### Crystals that contain barium with their calculated formation energy, mean nearest-neighbour distance, band gap and density

For each of 16 crystals that contain barium, the table shows the formation energy, mean nearest-neighbour distance, band gap and density. These figures were computed with PBE, using GPAW 26.7.0.

| crystal | structure | formation energy (eV/atom) | mean nearest-neighbour distance (Å) | band gap (eV) | density (g/cm³) |
|---|---|---|---|---|---|
| Ba4SrAl9 | R3m | −0.24 | 3.03 | 0.000 | 3.794 |
| BaZrAu2Se4 | Imm2 | −0.79 | 2.67 | 0.000 | 6.122 |
| BaTi2SnO6 | Pmm2 | −2.68 | 1.99 | 1.770 | 4.892 |
| BaAuBi | P6_3/mmc | −0.82 | 3.16 | 0.000 | 8.864 |
| BaSrTi2O6 | P4/mmm | −3.08 | 2.15 | 1.783 | 5.462 |
| BaLaAl2Ge2 | Pmm2 | −0.54 | 2.81 | 0.000 | 5.049 |
| BaS | CsCl type | −1.89 | 3.34 | 1.492 | 4.905 |
| BaZrIr6Si4 | P6/mmm | −0.60 | 2.57 | 0.000 | 12.302 |
| Ba8Bi2AsP | Amm2 | −0.76 | 3.44 | 0.000 | 5.319 |
| Ba2NCl | R-3m | −1.32 | 2.95 | 1.113 | 4.720 |
| Ba2HfS4 | I4/mmm | −1.94 | 2.69 | 0.852 | 4.928 |
| BaSrIn6 | Fm-3m | −0.29 | 3.50 | 0.000 | 6.282 |
| Ba3Zr2SnO9 | Cmmm | −2.93 | 2.27 | 3.612 | 6.374 |
| BaZrAl2Se6 | I-42m | −0.96 | 2.65 | 0.000 | 5.265 |
| BaHfO2 | R3m | −2.23 | 2.18 | 0.000 | 7.012 |
| Ba2RuSnO6 | P4/mmm | −1.92 | 2.21 | 0.000 | 7.026 |

The mean nearest-neighbour distance ranges from 1.99 Å for BaTi2SnO6 to 3.50 Å for BaSrIn6. There is a broad trend in the table. A larger mean nearest-neighbour distance tends to go with a higher formation energy, though not in every case. BaS and BaZrIr6Si4 go against this. Although BaS has the larger mean nearest-neighbour distance of the two (3.34 Å and 2.57 Å), its formation energy of −1.89 eV/atom is lower than the −0.60 eV/atom of BaZrIr6Si4.